# Table of volume per atom and density for elemental crystals

Using VASP with BLYP+D4, we calculated the volume per atom and density for 12 elemental crystals. The table shows what came out.

| crystal | volume per atom (Å³) | density (g/cm³) |
|---|---|---|
| Sn (bcc) | 27.9 | 7.07 |
| Mg (P6/mmm) | 24.9 | 1.62 |
| Hf (bcc) | 22.3 | 13.30 |
| Ge (Cmcm) | 20.9 | 5.76 |
| Li (bcc) | 19.6 | 0.59 |
| Nb (bcc) | 18.3 | 8.44 |
| Au (hcp) | 18.0 | 18.14 |
| Ti (hcp) | 17.2 | 4.62 |
| Ti (bcc) | 17.0 | 4.67 |
| Pd (bcc) | 15.6 | 11.36 |
| Si (I4_1/amd) | 15.3 | 3.05 |
| C (P6_3/mmc) | 5.7 | 3.51 |

Sn has the largest volume per atom here, 27.9 Å³, while C has the smallest volume per atom, 5.7 Å³. Knowing the density of a crystal here tells us little about its volume per atom. A crystal's density is its mean atomic mass divided by its volume per atom. In practice we take the mass in u and the volume in Å³, and then multiply by 1.6605 to express the density in g/cm³.